**Point defects in crystals that contain nitrogen: outward shift of the neighbours and maximum shift of a host atom**

The table below lists the outward shift of the neighbours and maximum shift of a host atom of 15 point defects in crystals that contain nitrogen, as calculated with PBE in the unnamed code.

```
crystal      crystal structure                                               defect  mean outward shift of neighbours (Å)  max. shift of a host atom (Å)
Al2PN                     P3m1                   Al-on-P antisite, cell of 36 atoms                                  0.03                            0.5
Ga2In2AsPN2                 Pm    As-on-In antisite (site 4 of 4), cell of 24 atoms                                  0.02                            0.3
Si2N2O                  Cmc2_1                          N vacancy, cell of 39 atoms                                 −0.09                            0.3
Ge2SiN4                     Pm           Ge vacancy (site 1 of 4), cell of 41 atoms                                  0.02                            0.3
AlGa2N3                 P6_3mc                         Al vacancy, cell of 47 atoms                                  0.25                            0.3
YGa9In2N12                  P1           Ga vacancy (site 4 of 9), cell of 23 atoms                                  0.15                            0.3
Sr6AlGaN6                  P-6           N vacancy (next to 1 Ga), cell of 27 atoms                                 −0.08                            0.3
Y2ScInN4                I4/mmm                          Y vacancy, cell of 31 atoms                                  0.10                            0.2
TaW2Mo2N5                 P3m1           Mo vacancy (site 2 of 2), cell of 39 atoms                                  0.04                            0.2
Ta3NbN4                   Cmm2                         Nb vacancy, cell of 31 atoms                                  0.09                            0.1
ScGaN2                   P-4m2                          N vacancy, cell of 31 atoms                                 −0.06                            0.1
HfTiCN                     R3m                         Hf vacancy, cell of 63 atoms                                  0.07                            0.1
YSc2In3N6                   Cm    Sc-on-In antisite (site 1 of 3), cell of 24 atoms                                 −0.05                            0.1
ZrTi2N3                 I4/mmm  N vacancy (next to 2 Ti and 4 Zr), cell of 29 atoms                                  0.04                            0.1
ZrTi5N6                   C2/m    Zr-on-Ti antisite (site 1 of 3), cell of 24 atoms                                  0.06                            0.1
```

No consistent relation between the outward shift of the neighbours and the maximum shift of a host atom can be seen in these data.